Calculated minimum direct gap and electron affinity for films that contain indium

For each of 9 films that contain indium, the table gives the minimum direct gap and electron affinity as calculated with PBEsol in SIESTA. All structures were relaxed with r2SCAN before these calculations.

```
crystal	crystal structure	film	minimum direct gap (eV)	electron affinity (eV)
InN(10-10)	wurtzite	9.2 Å	0.447	4.619
AlGaIn4N6(010)	Cm	5.1 Å	0.255	4.407
InAlN2(11-20)	R3m	8.3 Å	0.848	4.185
InAgSe2(110)	I-42d	6.6 Å	1.518	4.133
AlGaInAs3(11-20)	P3m1	8.3 Å	1.400	3.898
GaInP2(11-20)	R3m	8.0 Å	1.704	3.871
Ga2In3Sb2As3(11-20)	R3m	8.6 Å	0.902	3.833
ScInO3(11-20)	P3m1	8.4 Å	2.146	3.715
In3AsP2(11-20)	P3m1	4.2 Å	2.033	3.438
```

- The minimum direct gap of ScInO3(11-20) is the largest in the table, at 2.146 eV, and that of AlGaIn4N6(010) the smallest, at 0.255 eV.
- On the whole, the electron affinity falls as the minimum direct gap rises.
- For InAgSe2(110) and Ga2In3Sb2As3(11-20) the order is different: InAgSe2(110) has the larger minimum direct gap (1.518 eV versus 0.902 eV), while its electron affinity (4.133 eV) is larger than that of Ga2In3Sb2As3(11-20) (3.833 eV).
- The 3 crystals that contain nitrogen have a mean minimum direct gap of 0.517 eV, against 1.617 eV for the others.